## Data brief: mean nearest-neighbour distance, density and formation energy of crystals of four elements

The table lists the mean nearest-neighbour distance, density and formation energy of 9 crystals of four elements, calculated with LDA in VASP. The mean atomic mass is fixed by the formula and does not depend on the calculations.

| crystal | structure | mean atomic mass (u) | mean nearest-neighbour distance (Å) | density (g/cm³) | formation energy (eV/atom) |
|---|---|---|---|---|---|
| La2TiNiO6 | Fm-3m | 48.04 | 2.07 | 7.058 | -3.1778 |
| SnPbBi2O6 | R3 | 83.99 | 2.17 | 9.245 | -1.5773 |
| NaTiSeS | Pmm2 | 45.47 | 2.43 | 3.061 | -1.0437 |
| TaMoCN | P3m1 | 75.73 | 2.19 | 12.148 | -0.6716 |
| Al2Ga2P3N | Amm2 | 37.54 | 2.13 | 3.607 | -0.5124 |
| Ta3NbW2C6 | P-62m | 89.63 | 2.21 | 13.754 | -0.2260 |
| Al2InSbAs4 | Pm | 73.78 | 2.49 | 4.814 | -0.1391 |
| NbRuCN | P-6m2 | 55.00 | 2.04 | 7.733 | -0.1115 |
| MnCoNi3Pt3 | P-4m2 | 109.40 | 2.53 | 14.827 | -0.0772 |

The density and the mean atomic mass broadly move together: crystals with a higher density generally have a higher mean atomic mass. For La2TiNiO6 and Al2InSbAs4 the order is different: La2TiNiO6 has the higher density (7.058 g/cm³ versus 4.814 g/cm³), while its mean atomic mass (48.04 u) is lower than that of Al2InSbAs4 (73.78 u). Al2InSbAs4 ends up less dense than La2TiNiO6 even with its heavier atoms. The reason is the room they take up, 25.5 Å³ per atom against 11.3 Å³, since density is mean atomic mass over volume per atom. Values of density range from 3.061 g/cm³ for NaTiSeS to 14.827 g/cm³ for MnCoNi3Pt3. The mean density is 11.212 g/cm³ over the 3 crystals that contain carbon and 7.102 g/cm³ over the remainder.